## Crystals with the cubic perovskite structure: density and lattice parameter a

We ran vdW-DF-cx calculations in SIESTA 5.4.2 for 14 crystals with the cubic perovskite structure. The table shows the resulting density and lattice parameter a.

```json
[
  {"crystal": "LaAuO3", "density (g/cm³)": 9.0, "a (Å)": 4.14},
  {"crystal": "BaTaO3", "density (g/cm³)": 8.9, "a (Å)": 4.09},
  {"crystal": "SrHfO3", "density (g/cm³)": 7.5, "a (Å)": 4.11},
  {"crystal": "LaCuO3", "density (g/cm³)": 7.3, "a (Å)": 3.84},
  {"crystal": "LaAgO3", "density (g/cm³)": 7.3, "a (Å)": 4.07},
  {"crystal": "BaSnO3", "density (g/cm³)": 7.0, "a (Å)": 4.17},
  {"crystal": "BaNbO3", "density (g/cm³)": 6.7, "a (Å)": 4.09},
  {"crystal": "CsPbF3", "density (g/cm³)": 5.8, "a (Å)": 4.85},
  {"crystal": "CsNbSe3", "density (g/cm³)": 5.6, "a (Å)": 5.14},
  {"crystal": "BaScO3", "density (g/cm³)": 5.3, "a (Å)": 4.16},
  {"crystal": "CsPbI3", "density (g/cm³)": 4.8, "a (Å)": 6.29},
  {"crystal": "CsPbBr3", "density (g/cm³)": 4.6, "a (Å)": 5.92},
  {"crystal": "CsNbS3", "density (g/cm³)": 4.6, "a (Å)": 4.90},
  {"crystal": "CsSnCl3", "density (g/cm³)": 3.4, "a (Å)": 5.58}
]
```

A higher density tends to go with a smaller lattice parameter a. Not all crystals follow this. LaAuO3 has a higher density than LaCuO3, 9.0 g/cm³ against 7.3 g/cm³. Its lattice parameter a, 4.14 Å, is still larger than the 3.84 Å of LaCuO3. The density is highest for LaAuO3, with 9.0 g/cm³, and lowest for CsSnCl3, with 3.4 g/cm³. Crystals that contain oxygen (8 of them) average 7.4 g/cm³ in density, the rest 4.8 g/cm³.